The band gap, lattice parameter a, lattice parameter b and formation energy of 8 crystals of space group P-1 that contain sulfur are given in the table below. None of these values is measured: each was calculated with PBE+D3(BJ) in GPAW. It should be remembered that these calculations cannot tell us whether every one of these crystals can be made. Some are known only on paper.

```
crystal	band gap (eV)	a (Å)	b (Å)	formation energy (eV/atom)
Sb8Te10SeS	0.000	8.38	8.392	-0.148
Pt2Se3S	0.000	6.06	6.081	-0.387
Sn3Se4S2	0.576	6.54	6.540	-0.433
Sn3Se2S4	0.872	6.44	6.440	-0.493
MnReS4	0.657	6.17	6.216	-0.676
MnS2	0.242	6.05	6.070	-0.689
NbSeSBr2	1.225	6.57	6.606	-0.965
Ti2NbSnS8	0.000	6.57	6.571	-1.071
```

Of the crystals in the table, Sb8Te10SeS has the largest lattice parameter a (8.38 Å) and MnS2 has the smallest lattice parameter a (6.05 Å). In most cases a larger lattice parameter a goes with a larger lattice parameter b.